Below you find the formation energy, density and volume per atom of 18 crystals that contain gallium. None of these values were measured. They were calculated with PBEsol in VASP. The average atomic mass is given for reference. It follows from the formula of each crystal.

```
crystal	formation energy (eV/atom)	density (g/cm³)	mean atomic mass (u)	volume per atom (Å³)
GaW3C (Pm-3m)	0.283	15.052	126.65	14.0
Ga3Pt2 (P-3m1)	-0.609	12.233	119.87	16.3
Ga2InBi2P (P3m1)	0.050	6.607	117.20	29.5
AlGaHgTe4 (I-4)	-0.297	6.070	115.38	31.6
Ga2In3Sb4As (R3m)	-0.099	5.596	104.59	31.0
Lu2GaInSe6 (P-6m2)	-0.981	6.356	100.83	26.3
Ga2In2BiAs3 (P3m1)	-0.087	6.048	100.35	27.6
Al2GaIn2Sb5 (Cm)	-0.089	5.125	96.21	31.2
Ga2InSb2P (I-4m2)	-0.104	5.349	88.13	27.4
AlGaIn2SbAs3 (Pmm2)	-0.209	5.210	84.11	26.8
Ga3SbAs2 (C222)	-0.226	5.416	80.13	24.6
Ga3InAs4 (P3m1)	-0.248	5.379	77.96	24.1
AlGa2InSe6 (R3)	-0.514	5.685	75.51	22.1
AlGa3Sb2N2 (Pmm2)	-0.067	5.703	63.46	18.5
Ga2AsN (Pmc2_1)	-0.249	5.811	57.09	16.3
MgGa2C2 (P-6m2)	0.799	4.640	37.55	13.4
ScGaN2 (Pmmn)	-1.107	5.729	35.67	10.3
MgZnAl3GaO8 (R3m)	-2.701	4.490	26.31	9.7
```

The density is highest for GaW3C. Its value is 15.052 g/cm³. The density is lowest for MgZnAl3GaO8. Its value is 4.490 g/cm³. A pattern appears when we sort by density. As the density becomes higher, the mean atomic mass mostly becomes higher. Some crystals may break the pattern.

The trend has exceptions, and ScGaN2 and Al2GaIn2Sb5 are one example. ScGaN2 has a higher density than Al2GaIn2Sb5 (5.729 g/cm³ versus 5.125 g/cm³). Still, the mean atomic mass of ScGaN2 is lower (35.67 u versus 96.21 u). At first this result may look odd. The atoms of Al2GaIn2Sb5 are heavier, but Al2GaIn2Sb5 is less dense than ScGaN2. The explanation is the volume per atom: 31.2 Å³ for Al2GaIn2Sb5 and 10.3 Å³ for ScGaN2. Density is mean atomic mass over volume per atom. So the extra room in Al2GaIn2Sb5 accounts for its lower density. The density hardly differs between Ga2In3Sb4As (5.596 g/cm³) and AlGa3Sb2N2 (5.703 g/cm³). The mean atomic mass differs clearly: 104.59 u for Ga2In3Sb4As, 63.46 u for AlGa3Sb2N2.